Table of minimum direct gap, minimum optical phonon frequency and static permittivity for crystals that contain hafnium

The table lists the minimum direct gap, minimum optical phonon frequency and static permittivity of 7 crystals that contain hafnium, calculated with PBE in VASP.

| crystal | minimum direct gap (eV) | min. optical phonon at Γ (cm⁻¹) | static relative permittivity |
|---|---|---|---|
| HfTiO4 (F-43m) | 4.0 | 44 | 5.01 |
| HfSiO4 (P2_1/m) | 4.8 | 68 | 13.21 |
| Li8HfO6 (R-3) | 5.6 | 190 | 13.59 |
| Sr2HfGeO6 (Fm-3m) | 4.2 | -87 | 31.06 |
| Sr2HfTiO6 (Amm2) | 3.2 | 74 | 62.23 |
| Hf3TiO8 (C2/m) | 2.5 | 62 | 112.86 |
| SrHfMoO6 (F-43m) | 1.4 | -76 | 532.02 |

The values of minimum direct gap span from 5.6 eV for Li8HfO6 down to 1.4 eV for SrHfMoO6. As a tendency, the static permittivity and the minimum direct gap move in opposite directions. The tendency does not hold for Li8HfO6 and HfTiO4. Although Li8HfO6 has a higher static permittivity, 13.59 against 5.01, its minimum direct gap of 5.6 eV is larger than the 4.0 eV of HfTiO4. The mean minimum direct gap is 2.9 eV for the 3 crystals that contain strontium and 4.2 eV for the others.

Any negative entry in the phonon table represents an imaginary frequency. This signals that the structure is not stable in the form considered. A calculated result does not prove that a crystal can be made. Some of the crystals in this set exist only on paper.